Crystals of three elements: calculated band gap, density and volume per atom

The table lists the band gap, density and volume per atom of 10 crystals of three elements, calculated with PBE in SIESTA.

```
crystal            band gap (eV)  density (g/cm³)  volume per atom (Å³)
Fe2NiPt (P2/m)              0.00           11.820                12.836
MgSnTe2 (R-3m)              0.00            5.433                30.428
CdSn2S3 (P-3m1)             0.29            5.191                23.778
Zn4CdSe5 (I-4m2)            1.13            5.210                24.504
Cd2SbBr (R-3m)              0.00            6.303                28.088
GaIn2P3 (Cc)                0.75            4.362                24.889
AgBiS2 (R-3m)               0.45            6.990                22.625
La2Pd2Pb (P4/mbm)           0.00            8.956                25.877
Zn2SeS (Cm)                 1.72            4.617                21.741
Cu2Ag3Au3 (P-4m2)           0.00           12.955                16.688
```

Crystals with a larger band gap tend to have a lower density. The tendency does not hold for AgBiS2 and MgSnTe2. Although AgBiS2 has a larger band gap, 0.45 eV against 0.00 eV, its density of 6.990 g/cm³ is higher than the 5.433 g/cm³ of MgSnTe2.

The band gaps from PBE usually fall below the measured band gaps.